Table of Debye temperature, volume per atom and density for crystals of two elements

This data set holds 16 crystals of two elements with their Debye temperature, volume per atom and density, all calculated with rev-vdW-DF2 using Quantum ESPRESSO.

```
crystal    structure  elastic Debye temperature (K)  volume per atom (Å³)  density (g/cm³)
TlCl            Cmcm                            107                  30.5             6.52
TlI        CsCl type                            113                  37.2             7.39
InCl            Cmcm                            141                  29.5             4.23
PbSe       NiAs type                            183                  29.7             8.00
PbSe       rock salt                            202                  29.3             8.10
PbS        NiAs type                            208                  26.6             7.47
PbS        rock salt                            228                  26.3             7.55
CdO        rock salt                            341                  13.3             7.99
WS2             Pa-3                            354                  17.1             8.03
GeS        rock salt                            412                  19.8             4.40
AlN      zinc blende                            923                  10.6             3.20
BP          wurtzite                           1062                  11.7             2.96
AlN        NiAs type                           1085                   8.6             3.97
SiC      zinc blende                           1146                  10.5             3.17
BN       zinc blende                           1892                   5.9             3.47
BN          wurtzite                           1895                   5.9             3.46
```

BN (wurtzite) came out with the highest Debye temperature (1895 K), while TlCl had the lowest (107 K). Where the volume per atom was larger, the Debye temperature was mostly lower. An example that did not follow was GeS against CdO. The volume per atom was 19.8 Å³ for GeS and 13.3 Å³ for CdO, yet the Debye temperature of GeS (412 K) was higher than that of CdO (341 K).